I ran LDA calculations in the unnamed code for 6 crystals of space group I4/mmm, and the table gives the resulting elastic constant C33, maximum zone-centre phonon frequency without LO shift and minimum optical phonon frequency.

```
crystal     C33 (GPa)  max. phonon at Γ, no LO shift (cm⁻¹)  min. optical phonon at Γ (cm⁻¹)
Zn8SiGe2Sn      76.77                                   315                           -37.62
Mg8SiGe2Sn     109.25                                   325                           101.85
Sb2SeO2        139.90                                   429                           -53.75
Hg3TeS2        140.10                                   242                            26.71
AlFe7          305.05                                   387                           190.43
Hf4CN2         420.09                                   666                           130.31
```

The highest elastic constant C33 in the table belongs to Hf4CN2 (420.09 GPa), and the lowest to Zn8SiGe2Sn (76.77 GPa). Crystals with a higher minimum optical phonon frequency tend to have a higher elastic constant C33 as well, although the trend is not strict. One departure from the trend: Zn8SiGe2Sn has a higher minimum optical phonon frequency than Sb2SeO2 (-37.62 cm⁻¹ versus -53.75 cm⁻¹), while its elastic constant C33 is lower (76.77 GPa versus 139.90 GPa). As is conventional, the table reports imaginary frequencies with a negative sign. A structure showing one or more of them is not stable in the form considered.